Below are 17 crystals of space group Amm2 with their mean nearest-neighbour distance, band gap and density. All values are calculated, with r2SCAN+rVV10 in VASP.

```
crystal      mean nearest-neighbour distance (Å)  band gap (eV)  density (g/cm³)
ScNbF8                                      1.97          4.226             4.15
Mo2Si3Ge                                    2.60          0.000             7.02
AlB5P6                                      1.88          0.000             2.12
BaCaTi2O6                                   2.05          2.391             5.03
TiAl4Ni                                     2.58          0.000             4.14
Al4AsP3                                     2.38          1.605             2.73
Sn2SeS                                      2.64          0.355             5.73
NbInF8                                      1.99          4.466             4.96
Y3BiSe2O4                                   2.43          2.176             6.58
CdSn3O4                                     2.17          0.000             6.58
AlBAs2                                      2.16          0.000             4.27
PbSnS2                                      2.64          0.734             6.52
SnPbSe2                                     2.77          0.601             7.31
V2Si3Ge                                     2.56          0.000             5.50
SnPbSeS                                     2.70          0.804             6.90
La2AlGa3Ni2                                 2.63          0.000             6.64
In4AsP3                                     2.56          0.772             4.98
```

Of the crystals listed, SnPbSe2 has the largest mean nearest-neighbour distance (2.77 Å) and AlB5P6 the smallest mean nearest-neighbour distance (1.88 Å). Crystals with a higher density mostly have a larger mean nearest-neighbour distance as well. The tendency does not hold for BaCaTi2O6 and TiAl4Ni. The density of BaCaTi2O6 is higher (5.03 g/cm³ against 4.14 g/cm³), but its mean nearest-neighbour distance (2.05 Å) is smaller than that of TiAl4Ni (2.58 Å). NbInF8 and Al4AsP3 also go against the tendency: NbInF8 has the higher density (4.96 g/cm³ against 2.73 g/cm³), yet its mean nearest-neighbour distance is smaller than that of Al4AsP3 (1.99 Å against 2.38 Å). The crystals ScNbF8 and TiAl4Ni have nearly the same density (4.15 g/cm³ and 4.14 g/cm³), but their mean nearest-neighbour distance differs clearly: 1.97 Å against 2.58 Å.

Not all of the crystals here are known to be makeable, and calculations of this kind do not decide it. Some exist only on paper.